For 6 crystals that contain titanium, mean nearest-neighbour distance and effective hole mass were computed at the LDA level with GPAW 26.7.0, as listed below. The mean atomic mass is not a calculated result. It follows from the formula.

| crystal | structure | mean atomic mass (u) | mean nearest-neighbour distance (Å) | hole mass (mₑ) |
|---|---|---|---|---|
| TiSiC2 | P6_3mc | 25 | 1.90 | 0.62 |
| TiO2 | I4_1/amd | 27 | 1.91 | 1.37 |
| TiZnN2 | P3m1 | 35 | 1.95 | 0.41 |
| Zr2HfTiO8 | Pmm2 | 45 | 1.98 | 1.53 |
| TiO2 | fluorite | 27 | 2.05 | 0.58 |
| TiPdSn | half-Heusler | 91 | 2.63 | 0.91 |

The mean atomic mass and the mean nearest-neighbour distance tend to increase together across the table. TiZnN2 and TiO2 (fluorite) go against this: TiZnN2 has the higher mean atomic mass (35 u against 27 u), yet its mean nearest-neighbour distance is smaller, 1.95 Å against 2.05 Å. TiPdSn has the largest mean nearest-neighbour distance in the table, 2.63 Å, and TiSiC2 the smallest, 1.90 Å.